Results for crystals that contain magnesium: longitudinal speed of sound and Young's modulus

For 12 crystals that contain magnesium, the longitudinal speed of sound and Young's modulus were calculated with PET-OMat-S+D3(BJ) using UPET 0.3.1, and the results are given below.

```
crystal         structure  longitudinal speed of sound (km/s)  Young's modulus (GPa)
MgSn2I3Br3           P31m                                 2.8                     25
MgCd2Te3            I-4m2                                 3.2                     30
MgCdHg2SeS3            Pm                                 3.6                     43
Mg2Hg2SeS3           Fmm2                                 3.8                     40
MgTe2                Pa-3                                 3.8                     65
Mg4Te3Se            P-43m                                 3.8                     30
MgZn2Al3Sb3Te3         Cm                                 4.1                     60
Mg2ZnAl3Sb3Te3         Cm                                 4.2                     55
MgCdSn2P4             I-4                                 4.9                     74
MgPbN2               R-3m                                 5.5                    226
MgS              wurtzite                                 6.2                     45
MgGeN2               R-3m                                 8.4                    361
```

The Young's modulus and the longitudinal speed of sound largely increase together: the higher the longitudinal speed of sound, the higher the Young's modulus in most cases. One deviation is found for MgS and MgTe2. The longitudinal speed of sound is 6.2 km/s for MgS and 3.8 km/s for MgTe2, while the Young's modulus is 45 GPa and 65 GPa, so the Young's modulus of MgS is lower despite its higher longitudinal speed of sound. The longitudinal speed of sound ranges from 2.8 km/s for MgSn2I3Br3 to 8.4 km/s for MgGeN2. These calculations give no indication of whether every crystal listed can be made. Some of the crystals exist only on paper.